Data on crystals of space group Amm2: effective hole mass and band gap

The following data cover 11 crystals of space group Amm2. Their effective hole mass and band gap were calculated with LDA, using GPAW. The geometries were taken from an earlier relaxation with PBEsol. The mean atomic mass requires no calculation, being determined by the formula.

| crystal | hole mass (mₑ) | mean atomic mass (u) | band gap (eV) |
|---|---|---|---|
| Ag2Bi2TeSCl4 | 0.94 | 94 | 1.293 |
| MnZn3Te3Se | 0.19 | 89 | 0.439 |
| K4Ag2BiAs | 1.45 | 82 | 0.929 |
| Ga2In2AsP3 | 0.10 | 67 | 0.481 |
| Al3BAs4 | 0.18 | 49 | 0.408 |
| MgZnCd2O4 | 0.25 | 47 | 0.351 |
| Al2Ga2AsP3 | 0.22 | 45 | 1.280 |
| VIn2PO8 | 1.64 | 37 | 2.743 |
| Ga3AlN4 | 0.44 | 37 | 2.393 |
| Li5PS4Cl2 | 1.35 | 22 | 2.542 |
| AlGaB2N4 | 0.63 | 22 | 3.061 |

- The effective hole mass ranges from 0.10 mₑ for Ga2In2AsP3 to 1.64 mₑ for VIn2PO8.
- There is a general tendency for a larger band gap to be accompanied by a larger effective hole mass.
- Compare Ga2In2AsP3 with MgZnCd2O4: the band gap is 0.481 eV for Ga2In2AsP3 and 0.351 eV for MgZnCd2O4, so larger for Ga2In2AsP3, whereas the effective hole mass of Ga2In2AsP3, 0.10 mₑ, is smaller than that of MgZnCd2O4, 0.25 mₑ.
- Ag2Bi2TeSCl4 and Al2Ga2AsP3 have nearly the same band gap (1.293 eV and 1.280 eV) but clearly different effective hole masses (0.94 mₑ and 0.22 mₑ).